**The minimum direct gaps of crystals of three elements**

The table below lists the minimum direct gaps of 16 crystals of three elements, as calculated with HSE06 in VASP. The crystal structures had been relaxed beforehand with another method, PBE+D3(BJ). The mean atomic mass needs no calculation of this kind, since it follows from the formula alone.

| crystal | minimum direct gap (eV) | mean atomic mass (u) |
|---|---|---|
| Bi3SbTe6 (Cm) | 0.44 | 151 |
| WSeS (P6_3mc) | 2.20 | 98 |
| Sn2Se3S (Pm) | 1.41 | 84 |
| GaInSe3 (R3m) | 1.23 | 84 |
| NbSe2Br2 (P-1) | 1.79 | 82 |
| LiLaBr4 (R-3m) | 3.51 | 78 |
| SiPbP2 (P3m1) | 1.62 | 74 |
| Sn4Se3S5 (P3m1) | 1.65 | 73 |
| Sn2SeS3 (Cm) | 1.59 | 69 |
| HfCdCl6 (R3) | 5.10 | 63 |
| ZnSn3O4 (P4mm) | 1.85 | 61 |
| Ga3InS4 (P3m1) | 2.25 | 57 |
| MgSn3O4 (Pmm2) | 2.46 | 56 |
| HfSnF8 (P2) | 6.26 | 45 |
| Ga3P3H2 (R3m) | 2.29 | 38 |
| AlB7N8 (P-6m2) | 4.62 | 13 |

There is a tendency for mean atomic mass and minimum direct gap to run in opposite directions: a higher mean atomic mass generally comes with a smaller minimum direct gap. Not every pair fits, however. For WSeS and Sn2SeS3 the mean atomic mass is 98 u and 69 u, and the minimum direct gap is 2.20 eV and 1.59 eV, so the higher mean atomic mass here goes with the larger minimum direct gap.